Band gap, elastic constant C33 and Debye temperature for a set of crystals that contain calcium

For 11 crystals that contain calcium, the band gap, elastic constant C33 and Debye temperature were calculated with PBEsol in Quantum ESPRESSO 7.5 and collected in the table below.

| crystal | structure | band gap (eV) | C33 (GPa) | elastic Debye temperature (K) |
|---|---|---|---|---|
| CaPd2Ge2 | I4/mmm | 0.000 | 153.96 | 257.38 |
| CaCd2As2 | P-3m1 | 0.244 | 86.93 | 268.01 |
| CaCu2SnSe4 | I-42m | 0.289 | 56.42 | 156.68 |
| Ca2SbI | R-3m | 1.009 | 39.90 | 204.10 |
| Ca4SbAsO | I4mm | 1.041 | 86.36 | 362.54 |
| Ca2PI | R-3m | 1.481 | 57.17 | 279.98 |
| Ca3SeS2 | P-3m1 | 1.925 | 100.26 | 409.71 |
| Ca2SO | P4/mmm | 2.189 | 164.43 | 534.97 |
| CaSb2O6 | P-31m | 2.808 | 106.62 | 444.23 |
| CaCN2 | R-3m | 3.533 | 212.59 | 401.73 |
| Ca2MgO3 | P-3m1 | 3.957 | 252.45 | 692.63 |

The elastic constant C33 was highest for Ca2MgO3 and lowest for Ca2SbI, with values of 252.45 GPa and 39.90 GPa. Where the elastic constant C33 was higher, the Debye temperature was mostly higher too. CaPd2Ge2 and Ca4SbAsO did not fit this. The elastic constant C33 of CaPd2Ge2 was higher (153.96 GPa against 86.36 GPa), but its Debye temperature, 257.38 K, was lower than the 362.54 K of Ca4SbAsO.